Density of states near the Fermi level, volume per atom and density for a set of crystals that contain lanthanum

Calculations with CP2K at the PBE level have now been completed for 18 crystals that contain lanthanum, and the table gives their density of states near the Fermi level, volume per atom and density. Unlike the other columns, the mean atomic mass comes from the formula and not from the calculations.

```
crystal,DOS within 0.2 eV of the Fermi level (states/eV per atom),volume per atom (Å³),mean atomic mass (u),density (g/cm³)
La2Y2Si3 (P-6m2),1.048,31.74,77.13,4.035
LaHg (CsCl type),1.426,30.32,169.75,9.297
La3AlB (Pm-3m),0.970,30.21,90.90,4.996
La3PbC (Pm-3m),0.497,29.32,127.19,7.204
La2AlPtSn2 (Imm2),0.669,27.27,122.88,7.483
LaInRh2Pb (I4mm),0.611,23.70,133.35,9.345
LaAl2As2 (P-3m1),0.553,23.18,68.54,4.911
LaIrGe3 (I4mm),0.299,20.69,109.80,8.814
LaFeSi (P4/nmm),0.948,20.37,74.28,6.056
LaPd2As2 (I4/mmm),0.329,20.11,100.32,8.282
La2Pd3IrGe4 (P4mm),0.593,19.94,107.98,8.993
LaRu2Ge2 (I4/mmm),0.481,19.30,97.26,8.370
LaNi2As2 (P4/nmm),0.432,17.51,81.23,7.705
LaCu2Si2 (I4/mmm),0.275,17.43,64.43,6.139
LaIr3Si2 (P6/mmm),0.316,17.09,128.62,12.501
LaYRu4P4 (C2/m),0.409,16.52,75.60,7.598
LaGaNi4 (P-6m2),0.656,15.29,73.90,8.024
LaYB4C4 (P4/m),0.192,11.02,31.91,4.810
```

Crystals with a higher density of states near the Fermi level mostly have a larger volume per atom as well, though not in every case. For LaGaNi4 and LaIrGe3, things go the other way: LaGaNi4 leads in density of states near the Fermi level with 0.656 states/eV per atom against 0.299 states/eV per atom, but its volume per atom is smaller, at 15.29 Å³ compared with 20.69 Å³. Another exception concerns LaFeSi and La3PbC. With 0.948 states/eV per atom against 0.497 states/eV per atom, LaFeSi has the higher density of states near the Fermi level of the two, but its volume per atom (20.37 Å³) is smaller than that of La3PbC (29.32 Å³).

Calculations with PBE tend to give slightly larger volumes than measured, and hence slightly lower densities.